## On the minimum optical phonon frequency, minimum direct gap and maximum zone-centre phonon frequency without LO shift of crystals of three elements

For 9 crystals of three elements, the minimum optical phonon frequency, minimum direct gap and maximum zone-centre phonon frequency without LO shift were calculated with SCAN in GPAW 26.7.0, and the results are collected in the following table.

```
crystal	structure	min. optical phonon at Γ (cm⁻¹)	minimum direct gap (eV)	max. phonon at Γ, no LO shift (cm⁻¹)
CsTlI2	P-3m1	29.6	3.3	69
CsTlBr2	P-3m1	28.0	3.6	94
CsNaSe	half-Heusler	79.5	2.3	113
Ga2AsP	P-4m2	92.3	1.4	364
GaAlAs2	P3m1	72.4	1.1	366
Na3AuO	Pm-3m	83.8	1.3	386
Al2AsP	P-4m2	125.1	1.8	420
GaAlP2	P3m1	96.2	2.0	439
ZnBeS2	P-4m2	149.1	3.6	567
```

The minimum optical phonon frequency ranges from 28.0 cm⁻¹ for CsTlBr2 to 149.1 cm⁻¹ for ZnBeS2. Crystals with a higher minimum optical phonon frequency tend to have a higher maximum zone-centre phonon frequency without LO shift as well. Comparison of CsTlI2 with CsTlBr2 shows a departure from this pattern. The minimum optical phonon frequency of CsTlI2 is higher (29.6 cm⁻¹ compared with 28.0 cm⁻¹), whereas its maximum zone-centre phonon frequency without LO shift is lower (69 cm⁻¹ compared with 94 cm⁻¹). The 3 crystals that contain caesium have a mean minimum optical phonon frequency of 45.7 cm⁻¹, while the mean for the remaining crystals is 103.2 cm⁻¹.